For 12 films with (010) faces we calculated the electron affinity, ionisation energy and band gap with PBE, using VASP 6.6.1, and collected the results in the table below. The structures used here are not relaxed with the same method. They were relaxed earlier with PBEsol.

| crystal | crystal structure | film | electron affinity (eV) | ionisation energy (eV) | band gap (eV) |
|---|---|---|---|---|---|
| AlH3(010) | Pnnm | 11.0 Å | 3.36 | 6.274 | 2.917 |
| AlInCu2O4(010) | C2/m | 7.6 Å | 4.24 | 4.542 | 0.307 |
| Ga2Se3(010) | Cc | 11.7 Å | 4.05 | 5.362 | 1.316 |
| InTe(010) | C2/m | 8.9 Å | 4.40 | 4.950 | 0.554 |
| Li3AuS2(010) | Ibam | 11.2 Å | 1.99 | 4.152 | 2.162 |
| TaNbO5(010) | Cm | 3.8 Å | 3.95 | 6.700 | 2.753 |
| LiAuTe4(010) | P2/c | 8.8 Å | 3.58 | 4.242 | 0.666 |
| Mg3Cd2O5(010) | Immm | 6.7 Å | 3.36 | 5.043 | 1.680 |
| Li3Al2GaO6(010) | C2/m | 12.8 Å | 2.51 | 5.972 | 3.458 |
| SiO2(010) | Pna2_1 | 14.1 Å | 4.18 | 8.007 | 3.830 |
| PdSeS(010) | P2_1/c | 5.8 Å | 4.62 | 5.153 | 0.535 |
| GaCuSeS(010) | Cc | 15.4 Å | 4.19 | 5.145 | 0.955 |

The electron affinity and the band gap mostly move in opposite directions: a larger electron affinity usually comes with a smaller band gap. SiO2(010) and Mg3Cd2O5(010) are an example where the tendency fails: the electron affinity of SiO2(010) is larger (4.18 eV against 3.36 eV), and still its band gap, 3.830 eV, is larger than the 1.680 eV found for Mg3Cd2O5(010). Of the crystals in the table, 3 contain lithium. Their electron affinity averages 2.69 eV, while the other crystals average 4.04 eV. A nearly equal electron affinity does not mean a similar band gap. AlInCu2O4(010) has 4.24 eV and 0.307 eV, SiO2(010) has 4.18 eV and 3.830 eV.